### Calculated lattice parameter c, degree of spin polarisation near the Fermi level and density of crystals of the WC type

Calculations with PBE in VASP 6.6.1 gave the lattice parameter c, degree of spin polarisation near the Fermi level and density of 10 crystals of the WC type, which are listed in the table.

| crystal | c (Å) | degree of spin polarisation (%) | density (g/cm³) |
|---|---|---|---|
| CoAg | 4.59 | 70.57 | 9.47 |
| FePt | 4.36 | 55.48 | 14.81 |
| CuRh | 4.32 | 31.01 | 10.38 |
| TbTe | 4.10 | 66.31 | 7.59 |
| LaTm | 5.98 | 70.04 | 7.09 |
| FeNi | 4.13 | 58.84 | 8.42 |
| TmSc | 5.51 | 68.16 | 6.32 |
| FePd | 4.33 | 71.40 | 9.69 |
| CoCu | 4.26 | 66.27 | 8.83 |
| CoPd | 4.27 | 74.85 | 10.28 |

Across the table, the density ranged from 6.32 g/cm³ for TmSc to 14.81 g/cm³ for FePt. In this set, the density did not follow the degree of spin polarisation near the Fermi level in any clear way.

Compared with measurement, PBE volumes are usually a little larger and PBE densities a little lower.